### Computed energy above the bulk, mean nearest-neighbour distance and layer spacing across sheets that contain germanium

For 13 sheets that contain germanium I computed the energy above the bulk, mean nearest-neighbour distance and layer spacing with PET-MAD-S 1.6+D3(BJ) in UPET, and the results are collected in the table below.

| crystal | form | energy above the bulk (J/m²) | mean nearest-neighbour distance (Å) | layer spacing (Å) |
|---|---|---|---|---|
| GeS2 | 4 layers | 0.31 | 2.2340 | 5.5388 |
| GeSnS4 | 3 layers | 0.34 | 2.4541 | 5.8867 |
| GeSnSe2S2 | 4 layers | 0.38 | 2.5185 | 5.9908 |
| GeSeS | 2 layers | 0.37 | 2.4675 | 5.9973 |
| Ge2SnSe3S3 | 3 layers | 0.34 | 2.4977 | 6.0133 |
| GeSn2Se4S2 | 2 layers | 0.34 | 2.5705 | 6.0581 |
| GeSnSe3S | 2 layers | 0.35 | 2.5443 | 6.0686 |
| ZnGeBr6 | 2 layers | 0.22 | 2.5148 | 6.1422 |
| GeSn3Se8 | 2 layers | 0.33 | 2.6429 | 6.1576 |
| GeBiTe3 | 2 layers | 0.31 | 2.6718 | 7.2961 |
| GaTlGe2Te2 | 2 layers | 0.29 | 2.5948 | 11.9854 |
| GeSnBi4Se8 | 2 layers | 0.37 | 2.8171 | 13.4132 |
| GeSnSb4Te8 | 2 layers | 0.39 | 2.9692 | 14.1735 |

- Of all the entries, GeSnSb4Te8 shows the largest mean nearest-neighbour distance (2.9692 Å) and GeS2 the smallest (2.2340 Å).
- On the whole, a larger layer spacing goes along with a larger mean nearest-neighbour distance in this set.
- This does not hold for Ge2SnSe3S3 and GeSnSe2S2: the layer spacing of Ge2SnSe3S3 is larger (6.0133 Å compared with 5.9908 Å), but its mean nearest-neighbour distance is smaller, 2.4977 Å against 2.5185 Å.
- ZnGeBr6 versus GeSn2Se4S2 breaks the pattern too. Although ZnGeBr6 is the one with the larger layer spacing (6.1422 Å, where GeSn2Se4S2 has 6.0581 Å), its mean nearest-neighbour distance is smaller, with 2.5148 Å for ZnGeBr6 compared with 2.5705 Å for GeSn2Se4S2.